Here we look at 14 crystals of three elements. Their volume per atom, maximum zone-centre phonon frequency without LO shift and minimum optical phonon frequency were calculated with PBEsol, using VASP, and are given in the table.

| crystal | volume per atom (Å³) | max. phonon at Γ, no LO shift (cm⁻¹) | min. optical phonon at Γ (cm⁻¹) |
|---|---|---|---|
| Ca2MgPd2 (Immm) | 22.083 | 289.55 | 95.9 |
| CoNi2Cu (Pmm2) | 10.616 | 290.36 | 138.0 |
| ZrTiO4 (I-4m2) | 12.774 | 659.99 | -135.0 |
| MgPbS2 (R3m) | 27.733 | 328.35 | 28.2 |
| Li2SnO3 (Cmc2_1) | 11.939 | 678.46 | 97.4 |
| PbSnS2 (Pmm2) | 24.886 | 141.15 | -79.5 |
| TaNbIr2 (P4/mmm) | 15.595 | 225.53 | 91.7 |
| CaMoN2 (P6_3/mmc) | 11.049 | 752.38 | 117.5 |
| Si3PbC4 (Amm2) | 12.053 | 854.34 | 118.5 |
| Cs2NaCl3 (P-3m1) | 33.851 | 180.89 | 43.2 |
| Rb2TiCl6 (Fm-3m) | 26.834 | 329.41 | 42.9 |
| MgZnO2 (Pmc2_1) | 11.855 | 549.14 | 97.9 |
| In4SbP3 (I-42m) | 27.461 | 317.34 | 53.1 |
| ZrHfSe4 (P-4m2) | 23.085 | 231.18 | -48.2 |

Of all the crystals in the table, Cs2NaCl3 has the largest volume per atom (33.851 Å³) and CoNi2Cu the smallest (10.616 Å³). When we compare the volume per atom with the minimum optical phonon frequency, we see that a larger volume per atom usually comes with a lower minimum optical phonon frequency. In4SbP3 and ZrTiO4 depart from this pattern. The volume per atom is larger for In4SbP3 (27.461 Å³) than for ZrTiO4 (12.774 Å³), yet the minimum optical phonon frequency of In4SbP3, at 53.1 cm⁻¹, is higher than the -135.0 cm⁻¹ found for ZrTiO4. The same thing happens with Cs2NaCl3 and PbSnS2. Even though Cs2NaCl3 has the larger volume per atom, at 33.851 Å³ versus 24.886 Å³, its minimum optical phonon frequency is higher: 43.2 cm⁻¹ for Cs2NaCl3 and -79.5 cm⁻¹ for PbSnS2. For the 3 crystals in the table that contain oxygen, the mean volume per atom comes to 12.189 Å³. For all the others it is 21.386 Å³. In the phonon table, a negative frequency stands for an imaginary one, which means the structure is not stable in this form.